We calculated the minimum direct gaps of 9 crystals that contain phosphorus with HSE12s, using VASP 6.6.1, and the results are collected in the table. For the structures themselves we relied on a previous relaxation with r2SCAN. The mean atomic mass in the table is taken from the formula rather than from the calculations.

| crystal | structure | mean atomic mass (u) | minimum direct gap (eV) |
|---|---|---|---|
| CdSiP2 | I-42d | 50.6 | 2.0 |
| Ga3AsP2 | Imm2 | 57.7 | 2.4 |
| In4Cu2AsPSe4 | C222 | 84.0 | 0.8 |
| SiPbP2 | I-42d | 74.3 | 0.7 |
| In3AsP2 | Imm2 | 80.2 | 1.1 |
| Al3AsP2 | Imm2 | 36.3 | 2.3 |
| Ga2In2AsP3 | R3m | 67.1 | 1.4 |
| YP5 | P2_1/m | 40.6 | 1.3 |
| ZnIn4P4S | R3m | 68.1 | 1.4 |

No crystal in the table exceeds Ga3AsP2 in minimum direct gap, which reaches 2.4 eV there, and none falls below SiPbP2, at 0.7 eV. On the whole, crystals with a larger minimum direct gap have a lower mean atomic mass, though there are exceptions.

The tendency does not always hold. For Ga3AsP2 the minimum direct gap is 2.4 eV, for YP5 it is 1.3 eV. The mean atomic mass of Ga3AsP2 is 57.7 u, which is higher than the 40.6 u of YP5. The mean minimum direct gap is 1.2 eV for the 4 crystals that contain indium and 1.7 eV for all the others.